For 14 crystals that contain caesium, the minimum direct gaps were calculated with LAK, using VASP, and are listed below. All calculations start from structures relaxed earlier with PBEsol. Unlike the other columns, the mean atomic mass comes directly from the formula.

| crystal | structure | minimum direct gap (eV) | mean atomic mass (u) |
|---|---|---|---|
| CsRbHfF6 | P3m1 | 8.081 | 56.76 |
| CsRbSnF6 | P3m1 | 6.484 | 50.12 |
| CsHClF | Ima2 | 5.608 | 47.09 |
| CsInCl4 | P4_2/nmc | 4.536 | 64.92 |
| CsPbF3 | cubic perovskite | 3.150 | 79.42 |
| Cs4TiSnCl12 | P4/mmm | 2.838 | 62.42 |
| Cs2Se | P6_3/mmc | 2.697 | 114.93 |
| CsCu2Cl3 | Cmcm | 2.480 | 61.06 |
| CsCu2Br3 | Cmcm | 2.396 | 83.29 |
| Cs3P2Cl9 | P-3m1 | 2.207 | 55.69 |
| Cs6CuAuO2 | P-6m2 | 1.791 | 109.00 |
| Cs4NiPdAs4 | C2/m | 0.855 | 99.64 |
| Cs4NiPdBi4 | C2/m | 0.541 | 153.27 |
| CsAuBr2Cl | Cm | 0.430 | 105.03 |

- CsRbHfF6 shows the largest minimum direct gap in the table, 8.081 eV. The smallest minimum direct gap, 0.430 eV, belongs to CsAuBr2Cl.
- The minimum direct gap and the mean atomic mass tend to move in opposite directions: where the minimum direct gap is larger, the mean atomic mass is mostly lower.
- CsPbF3 and Cs3P2Cl9 depart from this tendency. The minimum direct gap of CsPbF3 is larger (3.150 eV against 2.207 eV), but its mean atomic mass is higher (79.42 u against 55.69 u).
- Splitting the table gives 4 crystals that contain fluorine, with a mean minimum direct gap of 5.831 eV. The other crystals average 2.077 eV.